**Crystals that contain beryllium: effective electron mass and minimum direct gap**

Using VASP 6.6.1 with mBJ, effective electron mass and minimum direct gap were computed for 11 crystals that contain beryllium, and these values make up the table below. These values were computed on structures relaxed beforehand with PBEsol. The mean atomic mass is not a calculated result: it follows directly from the formula.

```
crystal             electron mass (mₑ)  mean atomic mass (u)  minimum direct gap (eV)
BeCd2Se3 (I-4m2)                 0.204                  78.5                      2.3
ZnBeTeSe (P3m1)                  0.228                  70.2                      2.6
BeTe (zinc blende)               0.393                  68.3                      4.2
MgBeSe2 (P3m1)                   0.284                  47.8                      3.8
BeSnO2 (I-42d)                   0.535                  39.9                      1.3
ZnBe3Se2S2 (P3m1)                0.515                  39.3                      4.5
BeCdF4 (Cmmm)                    0.697                  32.9                      7.6
ZnBeO2 (I-42d)                   0.449                  26.6                      4.6
RbBe2BO3F2 (R32)                 0.648                  22.3                      9.9
KBe2BO3F2 (R32)                  0.685                  17.1                     10.1
LiBeP (P4/nmm)                   0.351                  15.6                      2.2
```

Effective electron mass and minimum direct gap tend to move together here, a larger effective electron mass mostly coming with a larger minimum direct gap. Against the tendency, BeSnO2 combines a larger effective electron mass than MgBeSe2 (0.535 mₑ against 0.284 mₑ) with a minimum direct gap that is smaller (1.3 eV against 3.8 eV).

We find a further exception in LiBeP and ZnBeTeSe. Although LiBeP has the larger effective electron mass of the two, 0.351 mₑ compared with 0.228 mₑ, its minimum direct gap (2.2 eV) is smaller than that of ZnBeTeSe (2.6 eV). Averaged over the 3 crystals that contain fluorine, the effective electron mass comes to 0.677 mₑ, compared with 0.370 mₑ for the rest.